In this table you will find 7 point defects in crystals that contain tantalum. I computed their gap between filled and empty levels and change in volume per atom with PBEsol, running the unnamed code.

| crystal | crystal structure | defect | gap between filled and empty levels (eV) | change in volume (%) |
|---|---|---|---|---|
| LaTaO4 | Cmc2_1 | 12.5% Se | 1.95 | 12.03 |
| TaGaO4 | P2/c | 12.5% S | 1.78 | 10.39 |
| Ba5Ta4O15 | P-3m1 | Br-doped, cell of 24 atoms | 0.00 | 7.36 |
| LiTaO3 | R3c | Si-doped, cell of 40 atoms | 0.31 | 3.77 |
| Ta2O5 | C2/c | Bi-doped, cell of 28 atoms | 1.60 | 1.57 |
| Ta3N5 | Cmcm | Zr-doped, cell of 48 atoms | 0.00 | 0.72 |
| TaTe4 | P4/mcc | Nb-doped, cell of 40 atoms | 0.00 | −0.12 |

Where the gap between filled and empty levels is larger, the change in volume per atom is mostly larger as well. Compare Bi-doped Ta2O5 and Br-doped Ba5Ta4O15. The gap between filled and empty levels is 1.60 eV for Bi-doped Ta2O5 and 0.00 eV for Br-doped Ba5Ta4O15, the change in volume per atom 1.57 % and 7.36 %. Here the crystal with the larger gap between filled and empty levels has the smaller change in volume per atom, contrary to the trend.